Results for crystals of space group Imm2: transverse speed of sound, Poisson's ratio and Young's modulus

The table lists the transverse speed of sound, Poisson's ratio and Young's modulus of 9 crystals of space group Imm2, calculated with PET-OMat-S in UPET.

| crystal | transverse speed of sound (km/s) | Poisson's ratio | Young's modulus (GPa) |
|---|---|---|---|
| Ta2SeC | 3.132 | 0.2465 | 313.78 |
| Ta2V2Si7Ge | 3.810 | 0.2416 | 257.99 |
| VNiPd | 2.741 | 0.3376 | 185.11 |
| SiGe4Sn | 2.779 | 0.2211 | 90.43 |
| Ga2InSbP2 | 2.511 | 0.2738 | 76.78 |
| Cd5TeSe3S | 1.711 | 0.3429 | 41.30 |
| Hg3TeSeS | 1.385 | 0.3426 | 38.10 |
| Cd5Te4Se | 1.589 | 0.3289 | 36.69 |
| HgPb2Te3 | 1.155 | 0.2560 | 26.61 |

Of all entries, Ta2SeC has the highest Young's modulus, 313.78 GPa, and HgPb2Te3 the lowest, 26.61 GPa. As a tendency, the Young's modulus grows with the transverse speed of sound across these crystals. Compare Ta2V2Si7Ge and Ta2SeC: the transverse speed of sound is 3.810 km/s for Ta2V2Si7Ge and 3.132 km/s for Ta2SeC, yet the Young's modulus of Ta2V2Si7Ge, 257.99 GPa, is lower than that of Ta2SeC, 313.78 GPa.